# The band gap, Debye temperature and phonon-limited electron mobility at 300 K of crystals that contain germanium from calculation

For 6 crystals that contain germanium, the band gap, Debye temperature and phonon-limited electron mobility at 300 K were computed with Quantum ESPRESSO using PBEsol. The values are collected in the table below. Mobilities combine HSE06 bands (VASP) with GGA electron–phonon couplings (Quantum ESPRESSO).

| crystal | band gap (eV) | elastic Debye temperature (K) | electron mobility at 300 K (cm²/(V s)) |
|---|---|---|---|
| ZrPtGe (half-Heusler) | 1.2 | 311.6 | 65.4 |
| GeC (R-3m) | 0.4 | 685.4 | 460.6 |
| GeSnO4 (I-4m2) | 1.3 | 477.6 | 235.6 |
| GeO2 (I4_1/amd) | 2.4 | 612.0 | 374.3 |
| SiGe (zinc blende) | 0.5 | 453.7 | 881.5 |
| SrGaGeH (P3m1) | 0.4 | 356.4 | 219.2 |

The phonon-limited electron mobility at 300 K ranges from 65.4 cm²/(V s) for ZrPtGe to 881.5 cm²/(V s) for SiGe. Crystals with a higher phonon-limited electron mobility at 300 K tend to have a higher Debye temperature as well. Counter to this trend, the phonon-limited electron mobility at 300 K of SiGe (881.5 cm²/(V s)) is higher than that of GeO2 (374.3 cm²/(V s)), and yet the Debye temperature of SiGe (453.7 K) is lower than that of GeO2 (612.0 K).